Calculated mean nearest-neighbour distance and net spin moment per atom of crystals that contain chromium

For this report I calculated the mean nearest-neighbour distance and net spin moment per atom of 6 crystals that contain chromium with vdW-DF-cx, using VASP 6.6.1, and the results are collected in the table.

| crystal | mean nearest-neighbour distance (Å) | net moment per atom (μB) |
|---|---|---|
| CrCo2Si (Heusler) | 2.415 | 1.000 |
| CrFe2Co2Ni7 (P-4m2) | 2.455 | 1.027 |
| CrCuTe2 (P-3m1) | 2.757 | 0.776 |
| LiCrTe2 (P-3m1) | 2.780 | 0.751 |
| CrAuTe2 (P-3m1) | 2.808 | 0.790 |
| CrAgTe2 (P-3m1) | 2.812 | 0.770 |

At the top of the range for net spin moment per atom is CrFe2Co2Ni7 with 1.027 μB, and at the bottom is LiCrTe2 with 0.751 μB. Crystals with a larger net spin moment per atom mostly have a smaller mean nearest-neighbour distance, though this is a tendency and not a strict rule.

An example that breaks the pattern is CrFe2Co2Ni7 compared with CrCo2Si. Its net spin moment per atom (1.027 μB) is larger than that of CrCo2Si (1.000 μB), and still its mean nearest-neighbour distance (2.455 Å) is larger than the 2.415 Å of CrCo2Si. The crystals CrCuTe2 0.776 μB, CrAgTe2 0.770 μB, CrAuTe2 0.790 μB differ only in one element, which moves down a group. Along this series the net spin moment per atom does not change in one direction only.